### Calculated net spin moments per atom for crystals of space group C2/m

The net spin moments per atom shown for these 10 crystals of space group C2/m come from HSE06 calculations run in the unnamed code. All structures come from an earlier relaxation with PBEsol. The mean atomic mass is derived from the formula alone.

```
crystal       mean atomic mass (u)  net moment per atom (μB)
Na2Cu2MoO6                   33.18                      0.00
Ba2MoSnP4O16                 36.22                      0.08
BaMoP2O8                     35.27                      0.17
Mn2CrS3                      43.01                      0.17
Mn2CrSe3                     66.46                      0.17
Mn2CrTe3                     90.78                      0.17
Ta4VCr2N7                    69.77                      0.46
CsCrCl3                      58.25                      0.80
Cs2CrFeCl6                   58.64                      0.80
Cr3Te4                       95.20                      1.43
```

The largest net spin moment per atom is found for Cr3Te4 and the smallest for Na2Cu2MoO6, with 1.43 μB and 0.00 μB. A larger net spin moment per atom mostly goes with a higher mean atomic mass.

Compared with Mn2CrTe3, CsCrCl3 has the larger net spin moment per atom (0.80 μB against 0.17 μB) and still the lower mean atomic mass (58.25 u against 90.78 u). For the 3 crystals that contain molybdenum, the mean net spin moment per atom comes to 0.08 μB. For the others it comes to 0.57 μB.